The following 7 crystals of space group P3m1 are shown with Fermi velocity and maximum atomic spin moment. The calculations used LDA and were run in FLEUR. The structures were not relaxed with the method used here. They were relaxed with r2SCAN first.

| crystal | mean Fermi velocity (×10⁵ m/s) | max. spin moment of an atom (μB) |
|---|---|---|
| FeNiPt2 | 3.49 | 2.73 |
| CoNiPt2 | 3.07 | 1.91 |
| CoPtMo2 | 3.25 | 0.77 |
| NiPt2Rh | 2.55 | 0.75 |
| CoRuMo2 | 3.19 | 0.70 |
| CoNiMo2 | 2.92 | 0.70 |
| CoIrMo2 | 3.42 | 0.67 |

The Fermi velocity ranges from 2.55 ×10⁵ m/s for NiPt2Rh to 3.49 ×10⁵ m/s for FeNiPt2. No clear link between Fermi velocity and maximum atomic spin moment appears in these data. Crystals that contain nickel, 4 of them, have a mean Fermi velocity of 3.01 ×10⁵ m/s. The remaining ones have a mean of 3.29 ×10⁵ m/s.